Product of resistivity and mean free path and volume per atom of crystals of two elements

We calculate the product of resistivity and mean free path and volume per atom of 7 crystals of two elements with PBEsol, using VASP, and collect the results below. The formula alone sets the mean atomic mass, so this column is not a calculated result.

| crystal | resistivity × mean free path (×10⁻¹⁶ Ω m²) | mean atomic mass (u) | volume per atom (Å³) |
|---|---|---|---|
| In3Ni2 (P-3m1) | 14.1 | 92 | 17.338 |
| YMg (CsCl type) | 11.3 | 57 | 26.518 |
| Nb2C (P-3m1) | 18.7 | 66 | 13.793 |
| InAg (P3m1) | 9.3 | 111 | 20.358 |
| Hf2Ni (I4/mcm) | 20.0 | 139 | 17.183 |
| In3Ag2 (P-3m1) | 10.5 | 112 | 22.271 |
| AlRu5 (P-62m) | 8.5 | 89 | 13.444 |

The product of resistivity and mean free path ranges from 8.5 ×10⁻¹⁶ Ω m² for AlRu5 up to 20.0 ×10⁻¹⁶ Ω m² for Hf2Ni. The product of resistivity and mean free path gives no useful indication of the mean atomic mass here.